I calculated the minimum direct gap and formation energy of 13 crystals that contain hafnium with PBEsol, using CP2K 2026.2, and collected the results in the table below. The column with the mean atomic mass comes from the formulas, not from the calculations.

| crystal | structure | minimum direct gap (eV) | mean atomic mass (u) | formation energy (eV/atom) |
|---|---|---|---|---|
| HfO2 | P4_2/nmc | 4.83 | 70.2 | −3.70 |
| ZrHf2SiO8 | Pm | 4.04 | 50.4 | −3.18 |
| Ba2SrHf3O9 | Cmmm | 3.87 | 69.4 | −3.53 |
| BaSrHf2O6 | Imm2 | 3.81 | 67.8 | −3.53 |
| BaSrZrHfO6 | P4_2/mmc | 3.35 | 59.1 | −3.44 |
| HfGeO4 | I-4m2 | 3.14 | 52.5 | −2.57 |
| HfAl2PbO6 | P4/mmm | 2.95 | 53.6 | −2.59 |
| ZrHfPb2O6 | Amm2 | 2.76 | 78.0 | −2.59 |
| Ba2HfTiO6 | Pmm2 | 2.74 | 59.7 | −3.38 |
| HfTiSi2O8 | I-4m2 | 2.72 | 34.2 | −3.03 |
| ZrHf2SiO8 | Pmm2 | 1.75 | 50.4 | −3.13 |
| HfTiSn2O6 | P4/mmm | 1.06 | 56.0 | −2.44 |
| HfSn2N4 | Pm | 0.83 | 67.4 | −0.36 |

The formation energy ranges from −3.70 eV/atom for HfO2 up to −0.36 eV/atom for HfSn2N4. The formation energy and the minimum direct gap tend to run against each other: where the formation energy is higher, the minimum direct gap is mostly smaller. This does not hold for HfGeO4 and ZrHf2SiO8 (Pmm2): HfGeO4 has the higher formation energy of the two, −2.57 eV/atom against −3.13 eV/atom, and still the larger minimum direct gap, 3.14 eV against 1.75 eV. I split the table into the 4 crystals that contain barium and the others. The mean formation energy is −3.47 eV/atom for the first group and −2.62 eV/atom for the second.